The table below lists the mean nearest-neighbour distance and minimum direct gap of 6 crystals that contain selenium, all calculated with PBE in Quantum ESPRESSO 7.5.

| crystal | structure | mean nearest-neighbour distance (Å) | minimum direct gap (eV) |
|---|---|---|---|
| AlH3Se3 | P2_12_12_1 | 1.6628 | 1.7 |
| Zn2Be2SeS3 | P3m1 | 2.2073 | 2.1 |
| TiSnSe4 | I-4 | 2.4415 | 0.8 |
| Ge3TeSeS | Cm | 2.6142 | 0.6 |
| Mg2HgTe2Se | I-4m2 | 2.7329 | 0.7 |
| Pb3SeS2 | I4/mmm | 2.9931 | 0.4 |

The largest mean nearest-neighbour distance in the table belongs to Pb3SeS2 (2.9931 Å), while AlH3Se3 has the smallest (1.6628 Å). As a rule, though not without exceptions, the crystals whose minimum direct gap is larger are those whose mean nearest-neighbour distance is smaller. Not every pair follows this rule. With 2.1 eV against 1.7 eV, Zn2Be2SeS3 has a larger minimum direct gap than AlH3Se3, but its mean nearest-neighbour distance is larger: 2.2073 Å compared with 1.6628 Å.